## Crystals that contain zirconium: basal-plane Drude plasma energy, Young's modulus and c-axis product of resistivity and mean free path

Listed below are basal-plane Drude plasma energy, Young's modulus and c-axis product of resistivity and mean free path of 7 crystals that contain zirconium. All values were calculated with PBEsol using the unnamed code.

| crystal | structure | basal-plane Drude plasma energy (eV) | Young's modulus (GPa) | c-axis product of resistivity and mean free path (×10⁻¹⁶ Ω m²) |
|---|---|---|---|---|
| Zr3C2N | I4/mmm | 5.28 | 440.97 | 13.95 |
| Zr2BC | P-3m1 | 3.92 | 285.70 | 7.64 |
| ZrHfC | R3m | 4.23 | 191.81 | 19.73 |
| ZrTiN2 | P4/mmm | 7.83 | 425.71 | 6.30 |
| ZrTaSi2 | R-3m | 4.44 | 154.96 | 13.29 |
| ZrHfSiGe | P4/mmm | 2.60 | 129.59 | 37.47 |
| ZrTiGe | I4/mmm | 4.50 | 137.89 | 20.76 |

The Young's modulus is highest for Zr3C2N and lowest for ZrHfSiGe. C-axis product of resistivity and mean free path and Young's modulus tend to move in opposite directions in this table. The tendency fails for Zr3C2N and Zr2BC: c-axis product of resistivity and mean free path 13.95 ×10⁻¹⁶ Ω m² against 7.64 ×10⁻¹⁶ Ω m², Young's modulus 440.97 GPa against 285.70 GPa. The crystal with the larger c-axis product of resistivity and mean free path, Zr3C2N, has the higher Young's modulus.